### Computed ionisation energy, minimum direct gap and electron affinity of films with (001) faces

Below are the ionisation energy, minimum direct gap and electron affinity of 7 films with (001) faces. All values were calculated with PBE using ABINIT.

```
crystal      crystal structure                     film  ionisation energy (eV)  minimum direct gap (eV)  electron affinity (eV)
ScN(001)             rock salt                    4.5 Å                   3.355                      0.5                    2.83
MgCdS2(001)                  –  10 Å, Cd at the surface                   4.797                      1.9                    4.44
Si(001)                diamond          5.5 Å, H-capped                   5.391                      2.0                    3.37
BaS(001)             rock salt                   19.3 Å                   4.218                      2.1                    2.15
TlI(001)             rock salt                   10.7 Å                   5.373                      2.4                    2.94
KI(001)              rock salt                   14.4 Å                   5.736                      3.9                    1.83
KF(001)              rock salt                   13.6 Å                   5.976                      5.2                    0.81
```

Minimum direct gap ranges from 0.5 eV for ScN(001) to 5.2 eV for KF(001). Ionisation energy and minimum direct gap tend to rise together here: a larger minimum direct gap mostly comes with a higher ionisation energy. One exception is BaS(001): its minimum direct gap is larger than that of MgCdS2(001) (2.1 eV against 1.9 eV), yet its ionisation energy is lower (4.218 eV against 4.797 eV).